This table collects calculated volume per atom, bulk modulus and shear modulus for 11 crystals of space group P-4m2. All values come from GFN1-xTB calculations carried out in tblite.

```
crystal    volume per atom (Å³)  bulk modulus (GPa)  shear modulus (GPa)
SiGeC6                    8.418              302.78               209.39
TiSi3C4                  11.317              184.81                85.69
Si2GeC                   16.307              125.16                65.81
Si14GeSn                 22.617               82.08                41.60
SiGe2Sn                  25.241               72.52                27.28
AlGaIn2P4                23.841               71.88                30.37
AlIn3P4                  25.074               69.71                25.95
Al4As3P                  21.563               68.65                30.09
SiGeSn2                  27.922               65.70                15.83
In3AsP2                  27.036               62.52                19.48
GaInAs2                  25.186               59.16                18.95
```

In this table the highest shear modulus belongs to SiGeC6 (209.39 GPa) and the lowest to SiGeSn2 (15.83 GPa). A higher shear modulus generally goes with a smaller volume per atom in this table, with some exceptions. Compared with Al4As3P, Si14GeSn has the higher shear modulus (41.60 GPa against 30.09 GPa) and yet the larger volume per atom (22.617 Å³ against 21.563 Å³). Among the entries, 3 crystals contain carbon. Their mean shear modulus is 120.30 GPa, while that of the others is 26.19 GPa.